What follows is a table of minimum direct gap and volume per atom for 8 crystals that contain lead, all of it calculated with PBE in VASP.

```
crystal,structure,minimum direct gap (eV),volume per atom (Å³)
HfAl2PbO6,Imm2,3.4,10.84
CaTiSnPbO6,I-4,2.5,12.73
PtPbF6,R-3m,2.0,14.40
MgPb2SeS2,Imm2,1.1,25.22
Mg5PbSe6,P3m1,1.9,28.80
ZnHgPb6Te8,P2/m,0.5,34.83
SrPbTe2,R-3m,1.6,36.95
Pb2SbI,P3m1,0.6,42.19
```

The volumes per atom range from 10.84 Å³ for HfAl2PbO6 up to 42.19 Å³ for Pb2SbI. Crystals with a larger volume per atom mostly turn out to have a smaller minimum direct gap. The tendency does not hold for Mg5PbSe6 compared with MgPb2SeS2. Although the volume per atom of Mg5PbSe6 is larger (28.80 Å³ against 25.22 Å³), its minimum direct gap, 1.9 eV, is larger than the 1.1 eV of MgPb2SeS2.